### Point defects in crystals that contain nitrogen: calculated distance to the site's neighbours, change in volume per atom and substitution energy

We collect here the distance to the site's neighbours, change in volume per atom and substitution energy of 13 point defects in crystals that contain nitrogen. Each value was computed with PBE using the unnamed code.

| crystal | crystal structure | defect | mean distance to neighbours (Å) | change in volume (%) | substitution energy (eV) |
|---|---|---|---|---|---|
| HfTi3C2N2 | Pm | Zr-doped, cell of 32 atoms | 2.2230 | 1.9 | 0.3 |
| Sc3In2N5 | C2/m | Co-doped, cell of 30 atoms | 2.1776 | -2.7 | 0.9 |
| AlGaIn5N7 | R3m | As-doped, cell of 42 atoms | 2.5025 | 3.2 | 1.3 |
| ScAlN2 | P-3m1 | Hf-doped, cell of 48 atoms | 2.1907 | 0.2 | 0.0 |
| Hf5NbCN5 | P3m1 | Ti-doped, cell of 36 atoms | 2.2540 | -0.8 | 0.2 |
| Si3Ge3N8 | P-6 | O-doped, cell of 42 atoms | 1.8999 | 1.4 | -0.1 |
| HfTi4N5 | R-3m | Pb-doped, cell of 40 atoms | 2.4030 | 2.3 | 7.8 |
| Sc5PN4 | R-3m | S-doped, cell of 40 atoms | 2.4407 | 2.4 | 1.0 |
| YScInN3 | Imm2 | Ti-doped, cell of 54 atoms | 2.2489 | -0.9 | -3.3 |
| Hf3TiC2N2 | P4mm | S-doped, cell of 32 atoms | 2.4771 | 2.9 | 1.0 |
| Hf3TiN2 | Cc | Nb-doped, cell of 36 atoms | 2.2003 | 0.2 | 0.4 |
| NbCrN | P4/nmm | Ti-doped, cell of 24 atoms | 2.1254 | 1.3 | -0.5 |
| InAlN2 | I-42d | Zr-doped, cell of 32 atoms | 2.1019 | 0.8 | -2.2 |

The data show a tendency for the distance to the site's neighbours and the substitution energy to move together. A crystal with a larger distance to the site's neighbours mostly has a higher substitution energy. One exception concerns Ti-doped YScInN3 and Co-doped Sc3In2N5. Of the two, Ti-doped YScInN3 has the larger distance to the site's neighbours, at 2.2489 Å compared with 2.1776 Å. Its substitution energy of -3.3 eV is nevertheless lower than the 0.9 eV found for Co-doped Sc3In2N5. The distance to the site's neighbours ranges from 1.8999 Å for O-doped Si3Ge3N8 to 2.5025 Å for As-doped AlGaIn5N7. The defects are neutral. Their energies refer to atoms exchanged with the pure elements.